Here you will find calculated values of the mean nearest-neighbour distance, formation energy and density for 10 crystals that contain tin. The calculations were done with PET-OMAD-S in UPET. Unlike the other columns, the mean atomic mass was not calculated but taken from the formula of each crystal.

```
crystal	structure	mean nearest-neighbour distance (Å)	formation energy (eV/atom)	mean atomic mass (u)	density (g/cm³)
HfGeSn2P4	Cm	2.404	-0.0286	76.55	4.98
ZnHgSnS4	I-4	2.372	-0.4327	73.27	5.13
CdSnAsP	I2_12_12_1	2.559	-0.0845	84.25	5.29
Si2GeSn2C3	R3m	2.051	0.3731	50.28	5.38
Nb3Ge2SnC2	P3m1	2.250	0.4116	70.84	6.77
SiGeSnPb5	P222	2.780	0.2995	156.93	7.43
Cu2Sn3	P-3m1	2.698	0.0723	96.64	7.76
ZrSn2	Fddd	2.950	-0.5295	109.55	8.23
CuAgAu4Sn6	R3	2.732	-0.1432	139.30	10.61
CuAu3Sn2	Immm	2.725	-0.1228	148.65	13.15
```

Of all crystals in the table, ZrSn2 has the largest mean nearest-neighbour distance (2.950 Å) and Si2GeSn2C3 the smallest (2.051 Å). There is a tendency, with some exceptions, for the mean atomic mass to be higher in crystals where the mean nearest-neighbour distance is larger. ZrSn2 and CuAu3Sn2 go against this tendency. The mean nearest-neighbour distance of ZrSn2 (2.950 Å) is larger than that of CuAu3Sn2 (2.725 Å), yet its mean atomic mass (109.55 u) is lower than the mean atomic mass of CuAu3Sn2 (148.65 u). Although Cu2Sn3 and CuAu3Sn2 are almost equal in mean nearest-neighbour distance (2.698 Å against 2.725 Å), the mean atomic mass of Cu2Sn3 is 96.64 u and that of CuAu3Sn2 is 148.65 u. Whether each of these crystals can be made is not something these calculations can show. Some exist only on paper.